The table below lists the formation energy, band gap and volume per atom of 15 crystals that contain sodium, calculated with LDA in GPAW 26.7.0. The mean atomic mass needed no calculation beyond the formula.

```
crystal       structure  formation energy (eV/atom)  mean atomic mass (u)  band gap (eV)  volume per atom (Å³)
NaF         zinc blende                     -2.7324                  21.0          5.494                  15.4
NaLaHf2O6         Fm-3m                     -3.4486                  61.5          2.819                  13.2
Na3ICl2           P-6m2                     -1.7600                  44.5          2.297                  24.1
Na2LiY3S6          C2/m                     -2.0041                  42.7          1.951                  20.5
NaAg2PS4          P-42c                     -0.4428                  49.7          1.279                  21.0
NaSnN            P6_3mc                     -0.2894                  51.9          1.219                  16.6
NaLi2As         Heusler                     -0.6404                  27.9          1.019                  15.5
NaMgP            P6_3mc                     -0.4735                  26.1          0.854                  23.5
NaNbSeS           P-6m2                     -1.2588                  56.7          0.533                  18.1
NaAuTe         P6_3/mmc                     -0.4983                 115.9          0.000                  24.7
CsNa2          P6_3/mmc                     -0.0181                  59.6          0.000                  48.7
Cs4BaNa7          P-3m1                      0.0239                  69.2          0.000                  50.8
Cs4Ba3Na5          Amm2                      0.0905                  88.2          0.000                  55.7
Na2Ag2TeSe         P4mm                     -0.5455                  78.0          0.000                  21.9
Na3InO2            Pmmm                     -1.0844                  36.0          0.000                  16.2
```

The volume per atom ranged from 13.2 Å³ for NaLaHf2O6 to 55.7 Å³ for Cs4Ba3Na5. On the whole, the formation energy tended to be higher where the volume per atom was larger. Na3ICl2 and NaSnN went against the tendency. The volume per atom was larger for Na3ICl2 (24.1 Å³) than for NaSnN (16.6 Å³), while the formation energy of Na3ICl2 (-1.7600 eV/atom) was lower than that of NaSnN (-0.2894 eV/atom). NaF and NaLi2As had nearly the same volume per atom (15.4 Å³ and 15.5 Å³) but clearly different formation energies (-2.7324 eV/atom and -0.6404 eV/atom). The 3 crystals that contain caesium had a mean volume per atom of 51.7 Å³, the others one of 19.2 Å³. Calculated with LDA, band gaps are usually below the measured ones.